### Density, volume per atom and formation energy of crystals of space group Fmmm that contain silicon

The table below gives the density, volume per atom and formation energy of 10 crystals of space group Fmmm that contain silicon, calculated with PBEsol in VASP. The mean atomic mass is not a calculated result but follows directly from the chemical formula.

```
crystal	density (g/cm³)	volume per atom (Å³)	mean atomic mass (u)	formation energy (eV/atom)
TiTaZnSi	9.0	14.80	81	-0.3168
HgSi4	5.5	18.75	63	0.2822
NbMoSi	8.0	15.05	72	-0.4825
HfSiO4	3.2	23.47	45	-3.0563
W3Mo2Si10	8.5	13.34	68	-0.5106
TiSiO4	1.8	21.12	23	-2.9417
TaMoSi	11.2	15.03	102	-0.4552
ZrSiO4	2.1	23.87	31	-3.0042
Ti4Si3Ge	5.0	14.48	44	-0.5880
AgSi4	4.2	17.33	44	0.2876
```

- There is a general tendency for the volume per atom to be smaller where the density is higher, although the pattern is not strict.
- NbMoSi and Ti4Si3Ge illustrate an exception: the density of NbMoSi (8.0 g/cm³) is higher than that of Ti4Si3Ge (5.0 g/cm³), but the volume per atom of NbMoSi (15.05 Å³) is larger than that of Ti4Si3Ge (14.48 Å³).
- Despite occupying more volume per atom, NbMoSi is denser than Ti4Si3Ge, since its average atomic mass of 72 u exceeds the 44 u of Ti4Si3Ge by enough to outweigh the difference in volume.
- In the same way, although the density of TaMoSi (11.2 g/cm³) is higher than that of W3Mo2Si10 (8.5 g/cm³), the volume per atom of TaMoSi (15.03 Å³) is larger than that of W3Mo2Si10 (13.34 Å³).
- The higher density of TaMoSi compared with W3Mo2Si10, despite its larger volume per atom, is explained by its mean atomic mass: 102 u, as opposed to 68 u.
- The volume per atom ranges from 13.34 Å³ for W3Mo2Si10 up to 23.87 Å³ for ZrSiO4.
- Among the crystals that contain oxygen, 3 in all, the mean volume per atom comes to 22.82 Å³, whereas the other entries give a mean of 15.54 Å³.